The mean nearest-neighbour distance, density and net spin moment per atom shown here for 10 crystals of three elements come from PBE calculations run in VASP. As is usual for PBE, the volumes here are likely slightly larger than measured and the densities slightly lower.

| crystal | mean nearest-neighbour distance (Å) | density (g/cm³) | net moment per atom (μB) |
|---|---|---|---|
| TiCrN2 (P3m1) | 1.95 | 4.620 | 0.553 |
| HfVO4 (Cmmm) | 1.97 | 7.134 | 0.167 |
| EuAlGa3 (I4mm) | 2.72 | 6.163 | 1.368 |
| HfCrN2 (P4/mmm) | 2.19 | 10.105 | 0.718 |
| Fe6AsP2 (P-6) | 2.30 | 7.521 | 1.020 |
| GdCdHg (P6_3/mmc) | 3.04 | 10.379 | 2.447 |
| PrYH6 (P4/mmm) | 2.26 | 5.346 | 0.263 |
| KFeS2 (C2/c) | 2.49 | 2.637 | 0.000 |
| CaCrO2 (P4/mmm) | 2.10 | 4.229 | 0.000 |
| Cr2TeO6 (P4_2/mnm) | 1.97 | 5.630 | 0.664 |

Where the density is higher, the net spin moment per atom tends to be larger too. One exception is HfVO4: its density is higher than that of TiCrN2 (7.134 g/cm³ against 4.620 g/cm³), yet its net spin moment per atom is smaller (0.167 μB against 0.553 μB). A further exception is HfCrN2: its density of 10.105 g/cm³ is higher than the 6.163 g/cm³ of EuAlGa3, yet its net spin moment per atom, 0.718 μB, is smaller than that of EuAlGa3 (1.368 μB). Density ranges from 2.637 g/cm³ for KFeS2 to 10.379 g/cm³ for GdCdHg.